**Computed volume per atom and density in crystals of space group P4mm that contain nitrogen**

We calculated the volume per atom and density of 12 crystals of space group P4mm that contain nitrogen with r2SCAN in VASP 6.6.1 and give the results in the table. The column for mean atomic mass is taken from the formula alone.

| crystal | volume per atom (Å³) | density (g/cm³) | mean atomic mass (u) |
|---|---|---|---|
| Ba2VBiN4 | 18.044 | 6.794 | 74 |
| ScGa2InN4 | 10.896 | 6.767 | 44 |
| Ta2CrRuN2 | 11.506 | 13.060 | 90 |
| Sc2AlInN4 | 11.119 | 5.372 | 36 |
| BaNbNO2 | 14.629 | 6.271 | 55 |
| YSc2InN4 | 12.655 | 5.735 | 44 |
| Ta3Cr3W2N4 | 11.265 | 13.789 | 94 |
| TiTaNb2N4 | 10.458 | 9.342 | 59 |
| CaTaNO2 | 13.425 | 6.606 | 53 |
| Ba2VAsN4 | 15.885 | 5.966 | 57 |
| Y2ScGaN4 | 12.855 | 5.628 | 44 |
| Hf3SiCN3 | 11.494 | 11.153 | 77 |

No crystal here has a density above that of Ta3Cr3W2N4, which is 13.789 g/cm³, and none has one below that of Sc2AlInN4, which is 5.372 g/cm³. Sorting by mean atomic mass roughly sorts by density as well, in the same direction. This does not hold for Ba2VAsN4 against ScGa2InN4. With 57 u its mean atomic mass is higher than the 44 u of ScGa2InN4, but its density is lower: 5.966 g/cm³ compared with 6.767 g/cm³. Volume per atom: 15.885 Å³ for Ba2VAsN4, 10.896 Å³ for ScGa2InN4. This explains why Ba2VAsN4 is the less dense of the two although its atoms are heavier. Density is mass over volume, and here the volume wins.